### Calculated work function, net spin moment per atom and surface energy of films that contain manganese

Each of the 18 films that contain manganese in this table comes with its work function, net spin moment per atom and surface energy, as calculated with PBE in Quantum ESPRESSO 7.5.

```
crystal         crystal structure    film  work function (eV)  net moment per atom (μB)  surface energy (J/m²)
MnO(001)                rock salt  13.3 Å                3.08                      2.45                  0.524
Mn2TeS(11-20)                 R3m   6.3 Å                4.96                      2.33                  0.313
MnCrTe2(11-20)                R3m   4.4 Å                4.55                      2.25                  0.270
MnCrSe2(10-10)              P-3m1  13.2 Å                4.68                      1.95                  0.518
MnBi(10-10)             NiAs type   7.5 Å                4.33                      1.83                  0.624
MnZn(110)               CsCl type   4.2 Å                4.44                      1.82                  1.457
MnIrSi(010)                  Pnma   3.9 Å                4.63                      1.40                  2.085
MnGa(101)                  P4/mmm  13.1 Å                4.53                      1.37                  1.234
BaMn2As2(101)              I4/mmm   3.7 Å                3.71                      1.35                  0.827
Mn2GaSi(100)               Pmn2_1   7.7 Å                4.48                      1.30                  1.235
MnGeSn(100)                P4/nmm  10.8 Å                4.34                      0.96                  0.633
MnAlGe(100)                P4/nmm   7.8 Å                4.61                      0.86                  1.368
BaMnCoAs2(100)              I-4m2   4.0 Å                3.96                      0.85                  0.815
KMnP(100)                  P4/nmm   7.6 Å                3.06                      0.79                  0.647
CaMnSi(100)                P4/nmm   9.8 Å                3.41                      0.77                  1.234
Mn2Ru3(001)                  Immm   6.6 Å                4.27                      0.69                  2.645
Mn2Al5(100)                P4/mbm  13.2 Å                4.12                      0.68                  1.609
VMnN(110)                  I4_1md   5.6 Å                3.81                      0.44                  2.164
```

Of all the crystals here, MnO(001) has the largest net spin moment per atom (2.45 μB) and VMnN(110) the smallest (0.44 μB). Look down the table and a trend appears: crystals whose surface energy is higher usually have a net spin moment per atom that is smaller. Not every crystal fits. MnZn(110) has a surface energy of 1.457 J/m² and KMnP(100) one of 0.647 J/m², so the surface energy of MnZn(110) is higher. Yet the net spin moment per atom of MnZn(110) is larger: 1.82 μB against 0.79 μB. The surface energy barely differs between MnBi(10-10) (0.624 J/m²) and MnGeSn(100) (0.633 J/m²), but the net spin moment per atom clearly does, at 1.83 μB and 0.96 μB.